# Exercise on crystals of space group I4/mmm: density, mean nearest-neighbour distance and formation energy

Using the unnamed code at the PBEsol level, we computed the density, mean nearest-neighbour distance and formation energy of 11 crystals of space group I4/mmm. The table collects these results. The column with the mean atomic mass comes straight from the formula, not from the calculations.

| crystal | density (g/cm³) | mean atomic mass (u) | mean nearest-neighbour distance (Å) | formation energy (eV/atom) |
|---|---|---|---|---|
| MgZn4O5 | 6.30 | 36.6 | 2.1205 | -1.6414 |
| Sc2GaC2 | 4.55 | 36.7 | 2.0332 | -0.4268 |
| Na2La2Sn3O10 | 5.87 | 49.4 | 2.0870 | -2.1754 |
| Ba2Ti2S5O | 4.54 | 54.7 | 2.4257 | -1.9413 |
| Ta2V3CN4 | 10.24 | 58.3 | 2.0438 | -0.9971 |
| AlInCoNi | 8.13 | 64.9 | 2.5738 | -0.2434 |
| BaCo2As2 | 7.20 | 81.0 | 2.5011 | -0.6632 |
| Fe4Pt | 11.46 | 83.7 | 2.4704 | -0.0205 |
| AlRu7 | 11.30 | 91.8 | 2.6108 | 0.0232 |
| BaMnSn2 | 6.09 | 107.4 | 2.9710 | -0.1822 |
| NbRe2 | 16.60 | 155.1 | 2.7214 | -0.0129 |

No crystal in the table exceeds AlRu7 in formation energy (0.0232 eV/atom), and none falls below Na2La2Sn3O10 (-2.1754 eV/atom). Compare the mean atomic mass with the formation energy: where one is higher, the other is usually higher too. Compare Na2La2Sn3O10 with MgZn4O5. Although Na2La2Sn3O10 has the higher mean atomic mass of the two (49.4 u against 36.6 u), its formation energy of -2.1754 eV/atom is lower than the -1.6414 eV/atom of MgZn4O5. MgZn4O5 (36.6 u) and Sc2GaC2 (36.7 u) are close in mean atomic mass, yet they stand well apart in formation energy, at -1.6414 eV/atom and -0.4268 eV/atom.